For 12 crystals that contain oxygen, the table gives the band gap and effective electron mass as calculated with WC in SIESTA. The structures used here are those relaxed with PBEsol. The mean atomic mass requires no calculation beyond the formula.

```
crystal      structure  band gap (eV)  electron mass (mₑ)  mean atomic mass (u)
LaAs3O8             Cm           1.80                 1.3                  41.0
Sr2HfSnO6         I4/m           4.05                 0.4                  56.8
Na8Ti3SnO12         C2           2.95                 0.9                  26.6
BaSrZr2O6        Fm-3m           3.14                 0.5                  50.3
LuScSi2O7           C2           4.67                 2.0                  35.3
Ba3ZrTi2O9      P4/mmm           1.75                 0.6                  49.5
Y2ScAlO6         P-6m2           3.06                 0.9                  34.6
LaAl2BiO6        I-42m           2.52                 0.3                  49.8
Sr3HfSnO7         I4mm           2.90                 0.4                  56.0
ZrHfPb2O6         P4mm           2.12                 0.3                  78.0
La2YAlO6        P4/mmm           1.74                 0.6                  49.0
Sc2SeO2         I4/mmm           1.20                 3.3                  40.2
```

The mean atomic mass tends to fall as the effective electron mass rises. Sc2SeO2 and Na8Ti3SnO12 run against this tendency. Sc2SeO2 has the larger effective electron mass, 3.3 mₑ against 0.9 mₑ, but its mean atomic mass, 40.2 u, is higher than the 26.6 u of Na8Ti3SnO12.

The same deviation also occurs for Sr2HfSnO6 and LaAl2BiO6. With 0.4 mₑ, Sr2HfSnO6 has the larger effective electron mass of the two (LaAl2BiO6: 0.3 mₑ), yet its mean atomic mass of 56.8 u is higher than the 49.8 u of LaAl2BiO6. For the 3 crystals that contain scandium, the effective electron mass averages 2.1 mₑ, compared with 0.6 mₑ for all others.